Formation energy, mean nearest-neighbour distance and maximum zone-centre phonon frequency without LO shift for a set of crystals of three elements

Below are 12 crystals of three elements. Their formation energy, mean nearest-neighbour distance and maximum zone-centre phonon frequency without LO shift come from MACE-MPA-0 calculations run in MACE. The mean atomic mass needs no calculation of the crystal. It is fixed by the chemical formula.

```
crystal,structure,mean atomic mass (u),formation energy (eV/atom),mean nearest-neighbour distance (Å),"max. phonon at Γ, no LO shift (cm⁻¹)"
Mg5CuO6,C2/m,23.42,-2.4197,2.110,527.8
K2MgO2,Immm,26.90,-1.6487,2.291,457.3
NbAlO4,Cmmm,30.65,-2.8600,1.958,781.3
Al4CuRh,C2/m,45.73,-0.4196,2.627,370.5
AlInP2,P-4m2,50.94,-0.4230,2.445,391.6
TaVSi2,P-6m2,72.02,0.2662,2.484,469.1
SrHfS3,cubic perovskite,72.46,-1.6939,2.688,342.7
Ta2NbC3,Pmc2_1,81.81,-0.1269,2.176,761.3
TaNbC,P-3m1,95.29,-0.5771,2.196,563.6
Ge3SnTe4,Pmmm,105.88,-0.1430,3.021,141.8
Mg2Pb3As3,P4mm,111.87,0.0064,2.990,211.7
BaZrTe3,P6_3/mmc,122.27,-1.2075,3.111,183.7
```

The maximum zone-centre phonon frequency without LO shift is highest for NbAlO4 (781.3 cm⁻¹) and lowest for Ge3SnTe4 (141.8 cm⁻¹). As a tendency, the crystals with the higher maximum zone-centre phonon frequencies without LO shift are those with the smaller mean nearest-neighbour distances, with some exceptions. Compare TaVSi2 and K2MgO2: the maximum zone-centre phonon frequency without LO shift is 469.1 cm⁻¹ for TaVSi2 and 457.3 cm⁻¹ for K2MgO2, while the mean nearest-neighbour distance is 2.484 Å and 2.291 Å. So here the higher maximum zone-centre phonon frequency without LO shift goes with the larger mean nearest-neighbour distance. Taking only the 3 crystals that contain niobium, the mean maximum zone-centre phonon frequency without LO shift comes to 702.1 cm⁻¹, against 344.0 cm⁻¹ for the remaining ones.